We report the densities of states near the Fermi level of 8 crystals of space group R3m, calculated at the PBEsol level with VASP. The structures used here come from relaxations with PBE. Mean atomic mass is derived from composition, not from the calculations.

| crystal | DOS within 0.2 eV of the Fermi level (states/eV per atom) | mean atomic mass (u) |
|---|---|---|
| CdNiSe2 | 0.878 | 82 |
| VSi2B | 0.454 | 29 |
| InCuO2 | 0.402 | 53 |
| Mg2Sn2As3 | 0.324 | 73 |
| GePb2C | 0.273 | 125 |
| In2CO | 0.213 | 64 |
| Si4Ge2SnC3 | 0.133 | 41 |
| ZnSnAs2 | 0.084 | 83 |

Within this table, mean atomic mass gives little indication of density of states near the Fermi level. Across the set, density of states near the Fermi level spans 0.084 states/eV per atom (ZnSnAs2) to 0.878 states/eV per atom (CdNiSe2).

Crystals that contain tin (3 in total) have a mean density of states near the Fermi level of 0.180 states/eV per atom, against 0.444 states/eV per atom for the others. Nearly the same mean atomic mass (82 u, 83 u) does not imply similar density of states near the Fermi level, as CdNiSe2 (0.878 states/eV per atom) and ZnSnAs2 (0.084 states/eV per atom) show.